Calculated distance to the site's neighbours and substitution energy across point defects in crystals that contain gold

Calculations with r2SCAN in the unnamed plane-wave code supply the distance to the site's neighbours and substitution energy of 12 point defects in crystals that contain gold, which the following table sets side by side.

| crystal | crystal structure | defect | mean distance to neighbours (Å) | substitution energy (eV) |
|---|---|---|---|---|
| LaAu | Cmcm | Cu-doped, −0.5% biaxial strain in the (001) plane, cell of 24 atoms | 3.125 | 1.542 |
| In2Au | antifluorite | Li-doped, cell of 24 atoms | 2.792 | 0.683 |
| Ba3Zn2Au2P4 | P-3m1 | Hg-doped, cell of 44 atoms | 2.678 | 0.675 |
| AuSn | NiAs type | V-doped, cell of 32 atoms | 2.828 | 0.657 |
| Ag3Au | I4/mmm | Cu-doped, cell of 32 atoms | 2.851 | 0.652 |
| Cd8Au5 | I-43m | Ag-doped, cell of 26 atoms | 3.055 | 0.183 |
| Nb3Au2 | I4/mmm | Ti-doped, cell of 25 atoms | 3.030 | 0.169 |
| AuPt | WC type | Hg-doped, cell of 36 atoms | 2.863 | -0.102 |
| Ta3Au | Pm-3n | Nb-doped, cell of 32 atoms | 3.030 | -0.116 |
| AgAu7 | Fm-3m | Pd-doped, cell of 32 atoms | 2.888 | -0.331 |
| SrAuSi3 | I4mm | Pd-doped, +0.75% biaxial strain in the (001) plane, cell of 45 atoms | 2.443 | -0.796 |
| K2AuBr4 | P4/mmm | Ca-doped, cell of 28 atoms | 3.120 | -1.599 |

The distance to the site's neighbours ranges from 2.443 Å for Pd-doped SrAuSi3 up to 3.125 Å for Cu-doped LaAu. Knowing the distance to the site's neighbours of a crystal here tells us little about its substitution energy. Compare Cu-doped LaAu and Ca-doped K2AuBr4: almost equal in distance to the site's neighbours (3.125 Å and 3.120 Å), they part ways in substitution energy (1.542 eV and -1.599 eV).